### Films that contain aluminium and their surface energy, work function and density of states near the Fermi level

Each row of the table is one of 12 films that contain aluminium. The columns give the surface energy, work function and density of states near the Fermi level. These are results of PBEsol calculations in VASP 6.6.1.

```json
[
  {"crystal": "AlPt3(111)", "crystal structure": "Cu3Au type", "film": "6.7 Å", "surface energy (J/m²)": 2.0, "work function (eV)": 5.28, "DOS within 0.2 eV of the Fermi level (states/eV per atom)": 0.95},
  {"crystal": "TiNb4AlC2(11-20)", "crystal structure": "P-6m2", "film": "6.1 Å", "surface energy (J/m²)": 2.8, "work function (eV)": 3.53, "DOS within 0.2 eV of the Fermi level (states/eV per atom)": 0.92},
  {"crystal": "V2Al5(100)", "crystal structure": "P4/mbm", "film": "13.4 Å", "surface energy (J/m²)": 2.1, "work function (eV)": 4.23, "DOS within 0.2 eV of the Fermi level (states/eV per atom)": 0.87},
  {"crystal": "AlNiCuRh(110)", "crystal structure": "Pmm2", "film": "6.4 Å", "surface energy (J/m²)": 1.6, "work function (eV)": 4.92, "DOS within 0.2 eV of the Fermi level (states/eV per atom)": 0.87},
  {"crystal": "MnAlGe(100)", "crystal structure": "P4/nmm", "film": "5.8 Å", "surface energy (J/m²)": 1.7, "work function (eV)": 4.64, "DOS within 0.2 eV of the Fermi level (states/eV per atom)": 0.80},
  {"crystal": "TiNbAlC(11-20)", "crystal structure": "P-3m1", "film": "7.7 Å", "surface energy (J/m²)": 2.8, "work function (eV)": 3.46, "DOS within 0.2 eV of the Fermi level (states/eV per atom)": 0.66},
  {"crystal": "AlNi2Cu(110)", "crystal structure": "Pmm2", "film": "8.3 Å", "surface energy (J/m²)": 1.7, "work function (eV)": 4.85, "DOS within 0.2 eV of the Fermi level (states/eV per atom)": 0.64},
  {"crystal": "AlIn3Pt2(010)", "crystal structure": "Cmmm", "film": "6.3 Å", "surface energy (J/m²)": 1.3, "work function (eV)": 4.53, "DOS within 0.2 eV of the Fermi level (states/eV per atom)": 0.50},
  {"crystal": "LaAl4Co(001)", "crystal structure": "Pmma", "film": "13.8 Å", "surface energy (J/m²)": 1.3, "work function (eV)": 3.19, "DOS within 0.2 eV of the Fermi level (states/eV per atom)": 0.45},
  {"crystal": "MgAl4(001)", "crystal structure": "C2/m", "film": "18.7 Å", "surface energy (J/m²)": 1.2, "work function (eV)": 4.29, "DOS within 0.2 eV of the Fermi level (states/eV per atom)": 0.43},
  {"crystal": "Al4Ag(100)", "crystal structure": "C2/m", "film": "12.3 Å", "surface energy (J/m²)": 1.1, "work function (eV)": 4.38, "DOS within 0.2 eV of the Fermi level (states/eV per atom)": 0.43},
  {"crystal": "Al2CuPt(001)", "crystal structure": "P2_1", "film": "4.8 Å", "surface energy (J/m²)": 1.2, "work function (eV)": 4.61, "DOS within 0.2 eV of the Fermi level (states/eV per atom)": 0.36}
]
```

As a rule, a higher density of states near the Fermi level goes with a higher surface energy in this table. An exception is AlPt3(111). Its density of states near the Fermi level of 0.95 states/eV per atom is higher than the 0.66 states/eV per atom of TiNbAlC(11-20). Its surface energy of 2.0 J/m² is lower than the 2.8 J/m² of TiNbAlC(11-20). The highest density of states near the Fermi level in the table belongs to AlPt3(111), at 0.95 states/eV per atom. The lowest belongs to Al2CuPt(001), at 0.36 states/eV per atom.